# Table of volume per atom and band gap on the k-point mesh for crystals that contain cobalt

For 14 crystals that contain cobalt, we calculated the volume per atom and band gap on the k-point mesh with PBE+U in VASP, and the results are listed in the table. A gap below 0.1 eV counts as zero.

```
crystal             volume per atom (Å³)  gap on the k-point mesh (eV)
RbInCoF6 (Imma)                    17.95                          2.35
Nb2Co2NiO8 (C2/c)                  11.41                          2.16
FeCo3Si2O8 (Imma)                  10.20                          2.01
Ca3CoBiO6 (R-3c)                   12.87                          1.73
Rb2Co6O7 (Pnnm)                    13.88                          1.64
CoSnAs6O18 (P1)                    16.84                          1.41
Fe2CoMo3O12 (Cmm2)                 11.22                          1.38
VCdCoO4 (Pmmn)                     12.28                          1.09
Ca3TiCo2O8 (P2_1)                  12.12                          0.81
Sr3NbCoO7 (Aea2)                   13.93                          0.57
Co5Cu3O8 (C2/m)                    10.13                          0.47
V2Co2O3F9 (C2)                     13.37                          0.00
GdCo9Si4 (I4/mcm)                  12.15                          0.00
EuFe6Co6B6 (R-3m)                  10.29                          0.00
```

If we sort the table by volume per atom, RbInCoF6 comes out on top with 17.95 Å³ and Co5Cu3O8 at the bottom with 10.13 Å³. In this table there is no clear relation between volume per atom and band gap on the k-point mesh. A similar volume per atom does not mean a similar band gap on the k-point mesh. For VCdCoO4 the values are 12.28 Å³ and 1.09 eV, for GdCo9Si4 they are 12.15 Å³ and 0.00 eV.